Point defects in crystals that contain titanium: computed distance to the site's neighbours and maximum atomic spin moment

For 6 point defects in crystals that contain titanium we compute the distance to the site's neighbours and maximum atomic spin moment with rVV10 in the unnamed plane-wave code. The table gives the values.

```
crystal    crystal structure                      defect  mean distance to neighbours (Å)  max. spin moment of an atom (μB)
TiPBr                   P3m1  Si-doped, cell of 27 atoms                           2.5528                               0.2
TiS2               CdI2 type   V-doped, cell of 27 atoms                           2.4059                               0.8
TiVSn2Se8                 Cm  As-doped, cell of 24 atoms                           2.6493                               1.1
TiMoTe4                P-6m2                     11.1% V                           2.7610                               1.2
TiVP2Te6                  C2                      25% Se                           2.3767                               1.8
TiSe2              CdI2 type  Mn-doped, cell of 27 atoms                           2.5225                               2.8
```

Comparing the distance to the site's neighbours with the maximum atomic spin moment, we see no consistent pattern. TiMoTe4 with 11.1% V has the largest distance to the site's neighbours in the table (2.7610 Å), and TiVP2Te6 with 25% Se has the smallest distance to the site's neighbours (2.3767 Å).